For 6 crystals of space group R32, the table lists lattice parameter a and formation energy. These are calculated values, obtained with PET-OMAD-S+D3(BJ) in UPET. The mean atomic mass follows from the formula alone and needs no calculation of this kind.

```
crystal     a (Å)  formation energy (eV/atom)  mean atomic mass (u)
Mg6P3Br2Cl   7.74                     -0.8468                    36
Mg6P3BrCl2   7.69                     -0.9036                    32
Al5InN6      5.81                     -1.1563                    28
YAl5N6       5.88                     -1.4238                    26
ScAl5N6      5.80                     -1.5380                    22
Al5BN6       5.41                     -1.3158                    19
```

The table suggests that the mean atomic mass tends to be higher in crystals whose lattice parameter a is larger, at least as a rule. YAl5N6 goes against this: its lattice parameter a is larger than that of Al5InN6 (5.88 Å against 5.81 Å), yet its mean atomic mass is lower (26 u against 28 u). The lattice parameter a is largest for Mg6P3Br2Cl, at 7.74 Å, and smallest for Al5BN6, at 5.41 Å.